**Results for crystals with the cubic perovskite structure: net spin moment per atom and volume per atom**

With the unnamed code, the net spin moment per atom and volume per atom were computed at the r2SCAN level for 13 crystals with the cubic perovskite structure, which are collected in the following table.

\begin{tabular}{lrr}
\hline
crystal & net moment per atom (μB) & volume per atom (Å³) \\
\hline
BaFeO3 & 0.798 & 12.224 \\
SrFeO3 & 0.784 & 11.221 \\
MnHgO3 & 0.610 & 10.634 \\
KCoF3 & 0.600 & 13.175 \\
BaRuO3 & 0.459 & 13.006 \\
RuPbO3 & 0.423 & 12.447 \\
LaCoO3 & 0.304 & 11.082 \\
CaNiF3 & 0.264 & 13.393 \\
BaVO3 & 0.200 & 12.190 \\
PaBaO3 & 0.200 & 18.103 \\
SrVO3 & 0.199 & 11.331 \\
SrCrO3 & 0.000 & 11.078 \\
KMnF3 & 0.000 & 14.566 \\
\hline
\end{tabular}

Although the volume per atom is almost equal for KCoF3 and CaNiF3, at 13.175 Å³ and 13.393 Å³, the net spin moment per atom differs markedly: 0.600 μB for KCoF3 against 0.264 μB for CaNiF3. When the crystals are ordered by volume per atom, the values of the net spin moment per atom show no clear trend.